This memo covers 9 crystals that contain scandium. Their band gap and effective electron mass were calculated with VASP 6.6.1 using r2SCAN, and the results are tabulated below. Relaxed structures from PBEsol served as the starting point for these calculations.

| crystal | band gap (eV) | electron mass (mₑ) |
|---|---|---|
| ScAlGa4In2O12 (P1) | 3.05 | 0.302 |
| Mg6ScAl2GaO12 (Pm) | 3.89 | 0.386 |
| MgScGaO4 (R3m) | 3.87 | 0.440 |
| ScGaCu2O4 (P-3m1) | 1.41 | 0.495 |
| ScIn2Cu3O6 (C2/m) | 1.23 | 0.556 |
| Sc2AlInN4 (R3m) | 1.47 | 0.605 |
| LaLuSc2O6 (P-3m1) | 3.57 | 0.924 |
| LuSc2TaO7 (C222_1) | 3.86 | 1.211 |
| Lu2ScTaO7 (Ama2) | 3.80 | 1.242 |

The band gap shows no clear dependence on the effective electron mass in these results. Averaged over the 3 crystals that contain lutetium, the effective electron mass is 1.126 mₑ. For the others the mean is 0.464 mₑ.